This brief collects calculated values of effective hole mass, mean nearest-neighbour distance and band gap for 9 crystals that contain iodine. All calculations were done with PBE in VASP. Band gaps calculated with PBE are usually smaller than measured ones.

```json
[
  {"crystal": "K3IBr2 (P-3m1)", "hole mass (mₑ)": 1.545, "mean nearest-neighbour distance (Å)": 3.4089, "band gap (eV)": 3.684},
  {"crystal": "Rb2HfI2Cl4 (I4/mmm)", "hole mass (mₑ)": 1.536, "mean nearest-neighbour distance (Å)": 2.8600, "band gap (eV)": 3.128},
  {"crystal": "Rb3I2Br (P-3m1)", "hole mass (mₑ)": 1.528, "mean nearest-neighbour distance (Å)": 3.6414, "band gap (eV)": 3.724},
  {"crystal": "Na3AgI4 (P-43m)", "hole mass (mₑ)": 1.272, "mean nearest-neighbour distance (Å)": 2.9652, "band gap (eV)": 2.911},
  {"crystal": "RbI (rock salt)", "hole mass (mₑ)": 1.236, "mean nearest-neighbour distance (Å)": 3.7455, "band gap (eV)": 3.770},
  {"crystal": "TlGeI3 (P2_1/m)", "hole mass (mₑ)": 1.045, "mean nearest-neighbour distance (Å)": 2.9612, "band gap (eV)": 1.947},
  {"crystal": "Na2Pb2I3Cl3 (P-4m2)", "hole mass (mₑ)": 0.655, "mean nearest-neighbour distance (Å)": 3.1446, "band gap (eV)": 1.999},
  {"crystal": "Tl2Cd2I3Cl3 (P-4m2)", "hole mass (mₑ)": 0.524, "mean nearest-neighbour distance (Å)": 2.9407, "band gap (eV)": 0.757},
  {"crystal": "Cu5AgI6 (Pm)", "hole mass (mₑ)": 0.427, "mean nearest-neighbour distance (Å)": 2.6502, "band gap (eV)": 1.055}
]
```

As a rule, the mean nearest-neighbour distance is larger where the band gap is larger, though the trend is not strict. Compare Rb2HfI2Cl4 with TlGeI3: the band gap is 3.128 eV for Rb2HfI2Cl4 and 1.947 eV for TlGeI3, so Rb2HfI2Cl4 has the larger band gap. Its mean nearest-neighbour distance, however, is smaller, 2.8600 Å against 2.9612 Å. On average, the band gap is 3.541 eV for the 3 crystals that contain rubidium, and 2.059 eV for the rest.